Here are lattice parameter a, elastic constant C12, elastic constant C33 and elastic constant C44 of 9 crystals of space group I-4m2 that contain ruthenium. Every number comes from a PBEsol calculation in the unnamed code.

```
crystal    a (Å)  C12 (GPa)  C33 (GPa)  C44 (GPa)
NbAl2Ru    3.947      154.1        218      61.39
HfPdRuSi2  3.901      158.1        353      74.22
TaAl2Ru    3.941      158.8        241      73.28
AlCuRu2    3.784      176.1        283     114.76
Cu2AgRu    3.742      183.2        225      78.81
TiGaAgRu   3.757      197.0        236      63.66
TiAlAgRu   3.734      205.0        241      68.75
TiCuAgRu   3.603      215.8        261      93.50
NbAlAgRu   3.797      217.0        219      51.76
```

Crystals with a larger lattice parameter a tend to have a lower elastic constant C12, though not without exceptions. NbAlAgRu goes against this: its lattice parameter a is larger than that of Cu2AgRu (3.797 Å against 3.742 Å), yet its elastic constant C12 is higher (217.0 GPa against 183.2 GPa).